**Calculated lattice parameter c and lattice parameter b of crystals of space group Pnma that contain iodine**

Below are 7 crystals of space group Pnma that contain iodine. The lattice parameter c and lattice parameter b shown for them are rev-vdW-DF2 results from VASP. Keep in mind that the mean atomic mass is not computed. It is fixed by the formula.

```
crystal  c (Å)  mean atomic mass (u)  b (Å)
SnI2     10.09                 124.2   4.49
PbICl     9.61                 123.2   4.61
BiSI     10.32                 122.6   4.18
SbSeI    10.50                 109.2   4.14
SnICl    10.08                  93.7   4.39
SbSI     10.20                  93.6   4.09
AsSI     10.01                  78.0   3.87
```

The mean atomic mass and the lattice parameter b tend to move together. A higher mean atomic mass usually comes with a larger lattice parameter b. There can be exceptions. Not every pair follows this. For SnI2, the mean atomic mass is 124.2 u, above the 123.2 u of PbICl. But the lattice parameter b of SnI2 is 4.49 Å, which is smaller than the 4.61 Å of PbICl. Now follow one group down the periodic table: AsSI 3.87 Å, SbSI 4.09 Å, BiSI 4.18 Å. Only one element changes. The lattice parameter b rises at each step.